# Computed mean nearest-neighbour distance and density for a set of crystals that contain nitrogen

The table lists the mean nearest-neighbour distance and density of 17 crystals that contain nitrogen, calculated with r2SCAN+D3(BJ) in the unnamed code.

| crystal | structure | mean nearest-neighbour distance (Å) | density (g/cm³) |
|---|---|---|---|
| HfNbCN | C2 | 2.214 | 10.822 |
| GaInN2 | R-3m | 2.183 | 8.119 |
| Al2In2As3N | Amm2 | 2.257 | 5.055 |
| Ga2InN3 | Cmc2_1 | 1.977 | 6.559 |
| AlBSbN | P-6m2 | 1.991 | 3.622 |
| HfNbCN | R3m | 2.235 | 10.831 |
| B5Sb3N8 | P3m1 | 1.773 | 4.711 |
| Y2TaN3O | Immm | 2.057 | 7.357 |
| Sc2VN3 | P-3m1 | 2.148 | 4.994 |
| InBAsN | P-6m2 | 2.003 | 4.868 |
| CuCNO | P6_3mc | 1.344 | 3.697 |
| H4NF | P6_3mc | 1.142 | 1.021 |
| Sc4CN3 | Pm-3m | 2.262 | 4.194 |
| AgCNO | Pm | 1.486 | 4.529 |
| GaIn3N4 | P6_3mc | 2.020 | 6.825 |
| Ba3SrH6Se12N2 | P-6 | 1.902 | 4.386 |
| TeH5C5N3 | P-1 | 1.209 | 2.297 |

The table shows a broad positive relation between density and mean nearest-neighbour distance: a higher density usually accompanies a larger mean nearest-neighbour distance. Counter to this, Ga2InN3 combines a higher density than Sc4CN3 (6.559 g/cm³ against 4.194 g/cm³) with a smaller mean nearest-neighbour distance (1.977 Å against 2.262 Å).

Comparison of AgCNO with AlBSbN gives a further exception. For density, AgCNO gives 4.529 g/cm³ and AlBSbN gives 3.622 g/cm³, so AgCNO has the higher density. For mean nearest-neighbour distance, AgCNO gives 1.486 Å and AlBSbN gives 1.991 Å, so the mean nearest-neighbour distance of AgCNO is smaller. Of the crystals listed, Sc4CN3 has the largest mean nearest-neighbour distance (2.262 Å) and H4NF the smallest (1.142 Å).